## Table of mean nearest-neighbour distances for crystals of three elements

What follows are calculated mean nearest-neighbour distances for 10 crystals of three elements. I did the calculations in the unnamed code at the PBE level. Unlike the other columns, the mean atomic mass needs no calculation. The formula determines it.

```
crystal	mean nearest-neighbour distance (Å)	mean atomic mass (u)
ZnPbSe2 (I4/mcm)	2.71	107.63
TaMnZn (Ama2)	2.43	100.42
Hf5Nb2N7 (C2/m)	2.22	84.02
Ga2SbP (F-43m)	2.48	73.05
TiCo6Ge6 (P6/mmm)	2.44	64.40
Na2PtO2 (Immm)	2.18	54.61
WMoO6 (P4mm)	1.82	46.97
Li2PdS2 (Immm)	2.38	36.88
YAl2N3 (Immm)	2.08	30.82
Sc3BN4 (R-3m)	2.13	25.21
```

The spread in mean nearest-neighbour distance is set by ZnPbSe2, at 2.71 Å, and WMoO6, at 1.82 Å. There is a loose tendency for crystals with a higher mean atomic mass to have a larger mean nearest-neighbour distance too. TaMnZn and Ga2SbP don't fit the trend. Although TaMnZn has the higher mean atomic mass (100.42 u versus 73.05 u), its mean nearest-neighbour distance is smaller: 2.43 Å against 2.48 Å. Hf5Nb2N7 is another exception: its mean atomic mass is higher than that of TiCo6Ge6 (84.02 u against 64.40 u), yet its mean nearest-neighbour distance is smaller (2.22 Å against 2.44 Å).